Table of band gaps for crystals of space group C2

The following band gaps of 13 crystals of space group C2 were calculated with Quantum ESPRESSO 7.5 at the revPBE level. The crystal structures were relaxed beforehand with PBEsol. The mean atomic mass is not a calculated result but follows from the formula.

| crystal | mean atomic mass (u) | band gap (eV) |
|---|---|---|
| HfSi2O6 | 37 | 5.441 |
| ZrHfMo2N4 | 65 | 0.000 |
| YInSi2O7 | 34 | 3.892 |
| Ti2SiO6 | 24 | 3.712 |
| NaLiAl2Si4O12 | 19 | 5.731 |
| ZrSi2O6 | 27 | 5.535 |
| Li4YTaO6 | 33 | 4.140 |
| NaLiTaNbO6 | 40 | 4.005 |
| Cs3RbO4 | 69 | 2.044 |
| Si3GeO8 | 24 | 5.020 |
| Au4N3Cl3 | 94 | 0.473 |
| TiSi2O6 | 22 | 4.320 |
| CsRb3O4 | 57 | 2.104 |

Where the mean atomic mass is higher, the band gap is mostly smaller. HfSi2O6 and Ti2SiO6 go against this tendency: HfSi2O6 has the higher mean atomic mass (37 u against 24 u), yet its band gap is larger (5.441 eV against 3.712 eV).

For the 7 crystals that contain silicon, the mean band gap comes to 4.807 eV, while the other crystals give 2.128 eV. The band gap does not change in one direction through TiSi2O6 4.320 eV, ZrSi2O6 5.535 eV, HfSi2O6 5.441 eV, although only a single element descends its group.